Crystals of space group R-3m that contain nitrogen: effective electron mass and band gap

Using CP2K with PBE, the effective electron mass and band gap were calculated for 14 crystals of space group R-3m that contain nitrogen, and the results are collected in the table below. For the relaxation of the crystal structures, PBEsol was used, a different method from the one behind these values. Unlike the other columns, the mean atomic mass was not calculated in the runs but simply worked out from the formula.

\begin{tabular}{lrrr}
\hline
crystal & electron mass (mₑ) & band gap (eV) & mean atomic mass (u) \\
\hline
HfGe5N8 & 0.163 & 0.931 & 46.7 \\
Ga4InN5 & 0.226 & 0.491 & 46.4 \\
Sc4GaN5 & 0.306 & 0.354 & 32.0 \\
Y4InN5 & 0.309 & 0.682 & 54.0 \\
Y2ScGaN4 & 0.314 & 0.584 & 43.6 \\
Y2Sc2InN5 & 0.320 & 0.549 & 45.3 \\
Zr5SiN8 & 0.331 & 0.655 & 42.6 \\
Hf5SiN8 & 0.349 & 1.161 & 73.8 \\
SiGe5N8 & 0.386 & 2.198 & 35.9 \\
Hf2AgN3 & 0.444 & 1.723 & 84.5 \\
ScAl2GaN4 & 0.467 & 1.258 & 28.1 \\
Al4InN5 & 0.476 & 2.876 & 29.3 \\
Sc2Al2InN5 & 0.536 & 1.422 & 32.9 \\
ZrCdN2 & 0.839 & 1.751 & 57.9 \\
\hline
\end{tabular}

As a rough trend, the band gap is larger for crystals whose effective electron mass is larger. Y2Sc2InN5 and HfGe5N8 go against this tendency. Y2Sc2InN5 has the larger effective electron mass of the two (0.320 mₑ against 0.163 mₑ), but its band gap (0.549 eV) is smaller than that of HfGe5N8 (0.931 eV).